Calculated density of states near the Fermi level and degree of spin polarisation near the Fermi level for crystals of four elements

For 13 crystals of four elements, the density of states near the Fermi level and degree of spin polarisation near the Fermi level were computed at the PBEsol+U level in VASP and are listed here. We did not relax the structures again. They had been relaxed earlier with PBE. The mean atomic mass was not a result of the calculations. It follows from the formula. Calculations of this kind do not show whether all of these crystals can be made, and some of them exist only on paper.

| crystal | structure | DOS within 0.2 eV of the Fermi level (states/eV per atom) | degree of spin polarisation (%) | mean atomic mass (u) |
|---|---|---|---|---|
| KGdIr2S6 | P4/mmm | 0.8 | 0.8 | 77.3 |
| GdMgHgPt | F-43m | 0.6 | 0.2 | 144.3 |
| Ru2SnPbO6 | P4/mmm | 0.6 | 2.1 | 62.4 |
| BaSrRu2O6 | Fm-3m | 0.5 | 10.0 | 52.3 |
| SrRu2PbO6 | Fm-3m | 0.5 | 14.6 | 59.3 |
| SrCaRu2O6 | Fm-3m | 0.5 | 9.4 | 42.6 |
| SrCaRu2O6 | P4/mmm | 0.5 | 0.5 | 42.6 |
| TiRuPb2O6 | Pmm2 | 0.4 | 21.4 | 65.9 |
| VMnB2O6 | R-3 | 0.3 | 100.0 | 22.3 |
| SrCaFe2O6 | P4/mmm | 0.2 | 28.8 | 33.5 |
| MgCd2CuO4 | P3m1 | 0.2 | 89.3 | 47.1 |
| MnFeSb2O6 | Cm | 0.2 | 22.0 | 45.0 |
| MnFeAs2O6 | Cm | 0.1 | 40.1 | 35.7 |

As a tendency, a higher density of states near the Fermi level went with a lower degree of spin polarisation near the Fermi level in this table. An exception to this was found in Ru2SnPbO6 compared with SrCaRu2O6 (P4/mmm): 0.6 states/eV per atom against 0.5 states/eV per atom for the density of states near the Fermi level, which is higher for Ru2SnPbO6, but 2.1 % against 0.5 % for the degree of spin polarisation near the Fermi level, which is higher for Ru2SnPbO6.

The 3 crystals that contain manganese had a mean degree of spin polarisation near the Fermi level of 54.0 %, the others one of 17.7 %. The degree of spin polarisation near the Fermi level was highest for VMnB2O6 (100.0 %) and lowest for GdMgHgPt (0.2 %).